In the table below are the minimum direct gap, electron affinity and ionisation energy of 10 films with (100) faces that contain sulfur. These values were not taken from elsewhere but calculated by us with PBEsol in VASP. The geometries entering these calculations come from an earlier relaxation with PBE.

| crystal | crystal structure | film | minimum direct gap (eV) | electron affinity (eV) | ionisation energy (eV) |
|---|---|---|---|---|---|
| BaZrS3(100) | Pnma | 10.8 Å | 0.954 | 4.82 | 5.773 |
| Sn2SeS(100) | Pmn2_1 | 4.1 Å | 1.033 | 4.11 | 4.949 |
| In2TeS(100) | Pmn2_1 | 8.5 Å | 1.133 | 4.21 | 5.341 |
| Cd3Te2S(100) | I-4m2 | 6.8 Å | 1.150 | 4.18 | 5.334 |
| Cd3TeSeS(100) | Imm2 | 6.6 Å | 1.172 | 4.24 | 5.413 |
| SnPb4SeS4(100) | I4mm | 8.5 Å | 1.218 | 3.48 | 4.658 |
| In2SeS(100) | Pmn2_1 | 8.2 Å | 1.288 | 4.46 | 5.745 |
| Zn5TeS4(100) | I-4m2 | 7.9 Å | 1.327 | 3.80 | 5.128 |
| Zn3Te2S(100) | I-4m2 | 4.2 Å | 1.753 | 3.54 | 5.291 |
| ZnSO4(100) | I-4 | 5.0 Å | 4.295 | 4.01 | 8.249 |

Looking across the table, the electron affinity and the ionisation energy mostly move together, so that a larger electron affinity usually comes with a higher ionisation energy. Against this trend, In2TeS(100) combines a larger electron affinity than ZnSO4(100) (4.21 eV versus 4.01 eV) with an ionisation energy that is lower (5.341 eV versus 8.249 eV). A further exception appears in the comparison of Sn2SeS(100) with Zn3Te2S(100), where the larger electron affinity belongs to Sn2SeS(100) (4.11 eV as opposed to 3.54 eV) even though the ionisation energy of Sn2SeS(100), 4.949 eV, is lower than that of Zn3Te2S(100), 5.291 eV. The electron affinity ranges from 3.48 eV for SnPb4SeS4(100) up to 4.82 eV for BaZrS3(100).